Calculated distance to the site's neighbours and substitution energy: antimony-doped crystals

Each row holds one of 14 antimony-doped crystals. The columns give distance to the site's neighbours and substitution energy. The values come from calculations with PET-OMAD-S in UPET.

| crystal | crystal structure | defect | mean distance to neighbours (Å) | substitution energy (eV) |
|---|---|---|---|---|
| Ge3Sn3N8 | Imm2 | Sb-doped, cell of 28 atoms | 2.09 | 1.3 |
| SnC | R-3m | Sb-doped, cell of 28 atoms | 2.22 | 0.8 |
| Al2Ga2AsPN2 | P2 | Sb-doped, cell of 32 atoms | 2.52 | 1.8 |
| Si | R-3m | Sb-doped, −2.4% biaxial strain in the (111) plane, cell of 32 atoms | 2.54 | 1.1 |
| Si5Ge | P-3m1 | Sb-doped, cell of 36 atoms | 2.56 | 0.9 |
| SiGe | Imm2 | Sb-doped, −1% biaxial strain in the (001) plane, cell of 32 atoms | 2.59 | 0.8 |
| Si5Ge4Sn | Imm2 | Sb-doped, cell of 50 atoms | 2.63 | 0.7 |
| SiGe6Sn | P3m1 | Sb-doped, cell of 32 atoms | 2.64 | 0.3 |
| PtSe2 | – | Sb-doped, sheet, cell of 36 atoms | 2.68 | 0.4 |
| TaNbAsP | Imm2 | Sb-doped, cell of 36 atoms | 2.69 | 1.5 |
| Ge11Sn5 | Pmm2 | Sb-doped, cell of 32 atoms | 2.69 | 0.4 |
| Nb3Sn | Pm-3n | Sb-doped, cell of 32 atoms | 2.93 | −0.5 |
| Au5Sn | R32 | Sb-doped, cell of 24 atoms | 2.96 | 0.5 |
| MgPb2 | P-6m2 | Sb-doped, cell of 24 atoms | 3.30 | −0.1 |

- The distance to the site's neighbours ranges from 2.09 Å for Sb-doped Ge3Sn3N8 to 3.30 Å for Sb-doped MgPb2.
- The table shows a tendency. As the distance to the site's neighbours grows, the substitution energy mostly falls.
- Compare Sb-doped TaNbAsP with Sb-doped SnC. The distance to the site's neighbours of Sb-doped TaNbAsP is larger: 2.69 Å against 2.22 Å. The substitution energy of Sb-doped TaNbAsP is higher: 1.5 eV against 0.8 eV.
- The distance to the site's neighbours hardly separates Sb-doped Nb3Sn (2.93 Å) from Sb-doped Au5Sn (2.96 Å). The substitution energy does, at −0.5 eV against 0.5 eV.

No charged defects are considered. The energies assume atoms are exchanged with the pure elements.